The table lists band gap, electron affinity, ionisation energy and mean nearest-neighbour distance for 6 films with (110) faces, all computed with LDA in VASP.

```json
[
  {"crystal": "TiO2(110)", "crystal structure": "P4_2/mnm", "film": "16.1 Å", "band gap (eV)": 1.629, "electron affinity (eV)": 6.001, "ionisation energy (eV)": 7.6, "mean nearest-neighbour distance (Å)": 1.8791},
  {"crystal": "AlP(110)", "crystal structure": "zinc blende", "film": "3.8 Å", "band gap (eV)": 2.178, "electron affinity (eV)": 4.017, "ionisation energy (eV)": 6.2, "mean nearest-neighbour distance (Å)": 2.2793},
  {"crystal": "AlAs(110)", "crystal structure": "zinc blende", "film": "8.1 Å", "band gap (eV)": 1.063, "electron affinity (eV)": 4.501, "ionisation energy (eV)": 5.6, "mean nearest-neighbour distance (Å)": 2.4219},
  {"crystal": "InAs(110)", "crystal structure": "zinc blende", "film": "8.5 Å", "band gap (eV)": 0.808, "electron affinity (eV)": 4.276, "ionisation energy (eV)": 5.1, "mean nearest-neighbour distance (Å)": 2.5977},
  {"crystal": "BaS(110)", "crystal structure": "rock salt", "film": "17.8 Å", "band gap (eV)": 1.499, "electron affinity (eV)": 2.529, "ionisation energy (eV)": 4.0, "mean nearest-neighbour distance (Å)": 3.0676},
  {"crystal": "LuScAl2N4(110)", "crystal structure": "–", "film": "8 Å, Lu at the surface", "band gap (eV)": 0.684, "electron affinity (eV)": 2.030, "ionisation energy (eV)": 2.7, "mean nearest-neighbour distance (Å)": 2.0416}
]
```

At 6.001 eV, the electron affinity of TiO2(110) is the largest here. The electron affinity of LuScAl2N4(110), 2.030 eV, is the smallest. The electron affinity and the ionisation energy tend to move together: larger electron affinity, higher ionisation energy. One exception is AlAs(110). Its electron affinity is larger than that of AlP(110) (4.501 eV vs 4.017 eV), but its ionisation energy is lower (5.6 eV vs 6.2 eV).